## Results for crystals of three elements: volume per atom and density

For 18 crystals of three elements, the volume per atom and density were calculated with r2SCAN, using GPAW 26.7.0, and the results are collected in the table. Unlike the other columns, the mean atomic mass needs no calculation. It is fixed by the chemical formula.

```
crystal,structure,mean atomic mass (u),volume per atom (Å³),density (g/cm³)
Al4AsN3,Pm-3m,28.11,10.97,4.3
FeCoB,Fmmm,41.86,8.88,7.8
Ti3NbSi4,Pmmm,43.61,14.81,4.9
AlCoGe,half-Heusler,52.85,14.45,6.1
GaInP2,P3m1,61.62,23.05,4.4
AlIn5P6,Pmm2,65.58,24.71,4.4
CuAgBr2,P4/mmm,82.81,22.09,6.2
NiCu9Pt2,P4/mmm,85.06,12.15,11.6
BaIn2P2,P6_3/mmc,85.78,28.15,5.1
Lu2Ga8Co,P4/mmm,87.88,16.95,8.6
BaGa3Sn2,P-3m1,97.32,26.19,6.2
TaW2N3,P-6m2,98.44,10.38,15.7
CsTaSe3,P6_3mc,110.15,31.48,5.8
Tl3AsS3,R3m,112.03,27.47,6.8
Rb2HfI6,Fm-3m,123.43,44.12,4.6
Hg2SeS,P3m1,128.05,28.06,7.6
Ca2Au2Pb,P4/mbm,136.26,25.07,9.0
SrSnPb2,P4/mmm,155.18,30.36,8.5
```

In most pairs of crystals, the one with the larger volume per atom also has the higher mean atomic mass. The tendency does not hold for GaInP2 compared with TaW2N3. With 23.05 Å³ its volume per atom is larger than the 10.38 Å³ of TaW2N3, while its mean atomic mass of 61.62 u is lower than 98.44 u. Averaged over the 3 crystals that contain cobalt, the volume per atom is 13.43 Å³, and over the remaining ones it is 23.94 Å³. In the volume per atom column, the top value is found for Rb2HfI6 and the bottom value for FeCoB, 44.12 Å³ and 8.88 Å³ respectively. AlIn5P6 and Ca2Au2Pb sit almost level in volume per atom (24.71 Å³ and 25.07 Å³), while their mean atomic mass values, 65.58 u and 136.26 u, are well apart.